**Results for crystals of space group I-4m2 that contain selenium: lattice parameter a and longitudinal speed of sound**

We calculated the lattice parameter a and longitudinal speed of sound of 6 crystals of space group I-4m2 that contain selenium with PBEsol+D3(BJ), using SIESTA 5.4.2. The results are collected in the table.

```
crystal     a (Å)  longitudinal speed of sound (km/s)
Mg2HgTe2Se  4.502                                 3.3
Cd4HgSe5    4.304                                 3.5
Zn2HgTe2Se  4.293                                 3.4
MgCd4Se5    4.279                                 3.8
Mg4CdSe3S2  4.154                                 4.7
Zn4CdSe3S2  3.952                                 4.6
```

No crystal in the table exceeds the lattice parameter a of Mg2HgTe2Se, which is 4.502 Å, and none falls below that of Zn4CdSe3S2, which is 3.952 Å. On the whole, a larger lattice parameter a goes together with a lower longitudinal speed of sound in this table. One exception is Cd4HgSe5. Its lattice parameter a is larger than that of Zn2HgTe2Se (4.304 Å against 4.293 Å), and still its longitudinal speed of sound, at 3.5 km/s, is higher than that of Zn2HgTe2Se, at 3.4 km/s. The 3 crystals that contain mercury have a mean lattice parameter a of 4.366 Å. For the others, the mean is 4.128 Å.